# Data on defect formation energy and maximum shift of a host atom for aluminium vacancies

For each of 14 aluminium vacancies, the table gives defect formation energy and maximum shift of a host atom. The values come from calculations with MACE-MPA-0, carried out in MACE 0.3.16.

| crystal | crystal structure | defect | defect formation energy (eV) | max. shift of a host atom (Å) |
|---|---|---|---|---|
| Al | hcp | Al vacancy, cell of 35 atoms | 0.63 | 0.044 |
| Al2Cu | Cmcm | Al vacancy (next to 6 Al and 6 Cu), cell of 35 atoms | 0.19 | 0.620 |
| Al2NiCu | P4/mmm | Al vacancy, cell of 31 atoms | 1.43 | 0.180 |
| AlBN2 | P-4m2 | Al vacancy, cell of 31 atoms | 4.73 | 0.201 |
| AlInSbAs | R3m | Al vacancy, cell of 27 atoms | 1.51 | 0.260 |
| Al5Ni | Cmmm | Al vacancy (site 1 of 3), cell of 35 atoms | 0.14 | 0.559 |
| Zn2Al3InO8 | Cm | Al vacancy (site 2 of 3), cell of 27 atoms | 10.82 | 0.957 |
| Al2GaInSe4 | – | Al vacancy (next to 1 In and 3 Se), sheet, cell of 31 atoms | 1.65 | 1.293 |
| Mg2Al3InO8 | R-3m | Al vacancy, cell of 27 atoms | 11.26 | 0.239 |
| BaAlAgH6 | F-43m | Al vacancy, cell of 35 atoms | 1.49 | 0.354 |
| Al4Bi2O9 | Pbam | Al vacancy (6-fold site), cell of 29 atoms | 11.29 | 0.746 |
| Al5InSb6 | Pm | Al vacancy (site 5 of 5), cell of 23 atoms | 1.52 | 0.266 |
| NbAl10W | P312 | Al vacancy (site 4 of 5), cell of 35 atoms | 1.52 | 0.100 |
| Al5SbAs4 | I-4m2 | Al vacancy (site 2 of 3), cell of 29 atoms | 3.25 | 0.234 |

The highest defect formation energy in the table belongs to the Al vacancy in Al4Bi2O9 (11.29 eV), the lowest defect formation energy to the Al vacancy in Al5Ni (0.14 eV). No clear relation between defect formation energy and maximum shift of a host atom is seen in this table. Splitting the table into the 3 crystals that contain oxygen and the rest gives a mean defect formation energy of 11.12 eV for the first group and 1.64 eV for the second.

The defects considered carry no charge. Atoms added or removed are exchanged with the pure elements.